## Table: mean nearest-neighbour distance and surface energy for films that contain ruthenium

The table lists 10 films that contain ruthenium. For each, the mean nearest-neighbour distance and surface energy come from PET-OMat-S calculations run in UPET 0.3.1.

| crystal | crystal structure | film | mean nearest-neighbour distance (Å) | surface energy (J/m²) |
|---|---|---|---|---|
| RuMo(11-20) | WC type | 6.9 Å | 2.61 | 2.58 |
| PtRu(100) | Pmn2_1 | 6.8 Å | 2.60 | 2.45 |
| NbAl2Ru3(010) | Cmmm | 6.4 Å | 2.63 | 2.12 |
| NbAlCoRu(110) | P4mm | 4.3 Å | 2.50 | 1.91 |
| LaMnRuSi2(100) | I-4m2 | 6.1 Å | 2.54 | 1.70 |
| LaRu3SiSb(11-20) | P-6m2 | 5.7 Å | 2.57 | 1.28 |
| IrRuSi4(11-20) | R-3m | 7.7 Å | 2.41 | 1.27 |
| RuGeS(100) | Pmn2_1 | 5.9 Å | 2.33 | 1.23 |
| TiRuO4(100) | Cmmm | 6.4 Å | 1.89 | 0.78 |
| ZnRuB4(110) | Pmm2 | 7.3 Å | 1.84 | 0.62 |

The mean nearest-neighbour distance is largest for NbAl2Ru3(010) (2.63 Å) and smallest for ZnRuB4(110) (1.84 Å). On the whole, the surface energy is higher where the mean nearest-neighbour distance is larger. Compare LaRu3SiSb(11-20) with NbAlCoRu(110): mean nearest-neighbour distance 2.57 Å against 2.50 Å, surface energy 1.28 J/m² against 1.91 J/m². The mean nearest-neighbour distance of LaRu3SiSb(11-20) is larger, and still its surface energy is lower. Close in mean nearest-neighbour distance (2.60 Å for PtRu(100), 2.57 Å for LaRu3SiSb(11-20)), the two differ clearly in surface energy: 2.45 J/m² and 1.28 J/m².